Using MACE 0.3.16, the mean nearest-neighbour distance and surface energy of 15 films that contain nickel were calculated with MACE-MPA-0. The results are set out in the table below.

| crystal | crystal structure | film | mean nearest-neighbour distance (Å) | surface energy (J/m²) |
|---|---|---|---|---|
| BaNi2As2(001) | C2/m | 11.9 Å | 2.510 | 0.59 |
| NiBi(10-10) | NiAs type | 14.5 Å | 2.646 | 0.70 |
| Ni2SbAs(11-20) | P-6m2 | 7.5 Å | 2.426 | 0.87 |
| NiRuGe2(001) | P2_1 | 4.7 Å | 2.447 | 1.02 |
| Ni2CuSn(100) | Ama2 | 6.4 Å | 2.560 | 1.18 |
| Fe5Ni(11-20) | R-3m | 5.8 Å | 2.330 | 1.35 |
| NiPdSiGe(010) | Pmc2_1 | 11.8 Å | 2.380 | 1.40 |
| LaNiC2(010) | Amm2 | 4.6 Å | 1.792 | 1.49 |
| Ni6Ge2P(10-10) | P-62m | 10.6 Å | 2.292 | 1.58 |
| AlNi(11-20) | R-3m | 4.1 Å | 2.460 | 1.63 |
| Ti3NiPt2Ge3(100) | I-4m2 | 8.3 Å | 2.479 | 1.64 |
| Al3CoNi(010) | Imm2 | 7.3 Å | 2.406 | 1.66 |
| CoNiGe2(010) | Pmc2_1 | 6.0 Å | 2.309 | 1.81 |
| Fe3Ni2Pt(100) | C2/m | 7.7 Å | 2.483 | 2.30 |
| Ta4NiRu(100) | I422 | 9.4 Å | 2.585 | 2.45 |

No crystal in the table exceeds Ta4NiRu(100) in surface energy, which reaches 2.45 J/m² there, and none falls below BaNi2As2(001), at 0.59 J/m². Knowing the mean nearest-neighbour distance of a crystal in this table tells us little about its surface energy. Ni2SbAs(11-20) and Al3CoNi(010) have nearly the same mean nearest-neighbour distance (2.426 Å and 2.406 Å), but clearly different surface energy (0.87 J/m² and 1.66 J/m²).